A look at minimum direct gaps in crystals that contain gold

Calculations with HSE06, run in VASP, supplied the minimum direct gaps of the 12 crystals that contain gold collected in the table below. The geometry of each crystal came from an earlier relaxation with PBEsol, a method other than the one used for the values here. The mean atomic mass does not come from the calculations at all but simply from the composition in the formula.

```
crystal             mean atomic mass (u)  minimum direct gap (eV)
Rb2AlAuF6 (Fm-3m)                   50.9                    3.298
NaAuRe2O8 (I-4)                     60.0                    2.469
Cu3AuO2 (R-3m)                      69.9                    1.672
Ga2AgAuS4 (P222_1)                  71.6                    1.547
CaZrAu2S4 (Pc)                      81.7                    2.141
NaLiAu2Se2 (P4mm)                   97.0                    0.200
LiAu3O2 (R-3m)                     105.0                    2.021
NaAuTe (P6_3/mmc)                  115.9                    0.170
AgAu2N (P4/mmm)                    129.0                    1.102
In2Au2Te3S (C2)                    129.8                    0.646
RbAu3PI (P3m1)                     139.0                    1.075
CsAu (CsCl type)                   164.9                    1.524
```

The largest minimum direct gap in the table belongs to Rb2AlAuF6, at 3.298 eV, while NaAuTe sits at the other end with 0.170 eV. Broadly speaking, a higher mean atomic mass goes hand in hand with a smaller minimum direct gap in this table. CsAu and NaLiAu2Se2 go against the tendency: CsAu has the higher mean atomic mass of the two (164.9 u against 97.0 u), while its minimum direct gap is larger (1.524 eV against 0.200 eV).